For 8 crystals that contain tellurium, the band gaps were calculated with LDA+SOC using GPAW, and the results are collected in the following table. Structural relaxation was done separately, with r2SCAN+rVV10, before the properties were calculated. The mean atomic mass is derived from the composition given by the formula, not from any calculation.

```
crystal,structure,mean atomic mass (u),band gap (eV)
Ge2Sb2Te5,P-3m1,114.1,0.00
TiNbTeSe3,P3m1,84.2,0.00
PtTe2,CdI2 type,150.1,0.00
Re2Te2SeS,P3m1,123.1,0.00
Ge4Te3Se,Pmc2_1,94.0,0.33
GeTe,Pnma,100.1,0.35
Mo2TeSe2S,P3m1,84.9,0.48
MoTe2,P6_3/mmc,117.0,0.72
```

A similar mean atomic mass does not guarantee a similar band gap. For TiNbTeSe3 the two values are 84.2 u and 0.00 eV, and for Mo2TeSe2S they are 84.9 u and 0.48 eV. Sorting the crystals by mean atomic mass reveals no consistent pattern in their band gap.

These calculations say nothing about whether every crystal listed can actually be made, and some exist only on paper.